# Calculated Debye temperature, density and lattice parameter a of crystals with the rock-salt structure

For each of the 10 crystals with the rock-salt structure below, the Debye temperature, density and lattice parameter a were calculated with PET-OMat-S, using UPET 0.3.1.

```
crystal,elastic Debye temperature (K),density (g/cm³),a (Å)
SiC,1260,3.98,4.0599
BeSe,421,4.90,4.9218
AlAs,369,4.52,5.3086
KF,323,2.42,5.4215
KH,310,1.44,5.7021
BaO,300,5.77,5.6108
SnO,290,6.67,5.1193
ZnSe,286,6.15,5.3810
RbF,222,3.67,5.7406
CsF,164,4.41,6.1179
```

The lattice parameter a and the Debye temperature tend to move in opposite directions across the table. KF and SnO run against this trend. The Debye temperature of KF is higher (323 K versus 290 K), while its lattice parameter a is larger (5.4215 Å versus 5.1193 Å). Along the series KF 323 K, RbF 222 K, CsF 164 K, in which one element is replaced by the next down its group, the Debye temperature falls at each step.